Using r2SCAN+rVV10 in the unnamed plane-wave code, we computed the density of states near the Fermi level, degree of spin polarisation near the Fermi level, net spin moment per atom and volume per atom of 8 crystals that contain manganese. The table summarizes what came out.

| crystal | DOS within 0.2 eV of the Fermi level (states/eV per atom) | degree of spin polarisation (%) | net moment per atom (μB) | volume per atom (Å³) |
|---|---|---|---|---|
| Ti2MnSe2S4 (P3m1) | 0.13 | 6 | 0.3 | 19.9 |
| Mn2N (P-31m) | 0.38 | 6 | 1.7 | 9.9 |
| MnNi2Sn (Heusler) | 0.52 | 25 | 1.1 | 13.5 |
| MnCo5Pt2 (I4/mmm) | 0.53 | 46 | 1.8 | 12.5 |
| MnCo5Pd2 (I4/mmm) | 0.53 | 50 | 1.8 | 12.3 |
| MnCo5Ni2 (I4/mmm) | 0.56 | 52 | 1.8 | 11.0 |
| MnFe3Co2Pt2 (Pmmm) | 0.59 | 56 | 2.2 | 12.9 |
| MnFe3Pd2Pt2 (Pmmm) | 0.61 | 44 | 1.9 | 14.0 |

The highest density of states near the Fermi level in the table belongs to MnFe3Pd2Pt2, and the lowest density of states near the Fermi level belongs to Ti2MnSe2S4. In most rows, a higher density of states near the Fermi level is paired with a larger net spin moment per atom. Treat this as a tendency, not a rule. A counterexample: MnNi2Sn (density of states near the Fermi level 0.52 states/eV per atom, net spin moment per atom 1.1 μB) and Mn2N (density of states near the Fermi level 0.38 states/eV per atom, net spin moment per atom 1.7 μB). The density of states near the Fermi level of MnNi2Sn is higher, yet its net spin moment per atom is smaller. The mean density of states near the Fermi level is 0.58 states/eV per atom among the 3 crystals that contain platinum and 0.42 states/eV per atom among those that do not.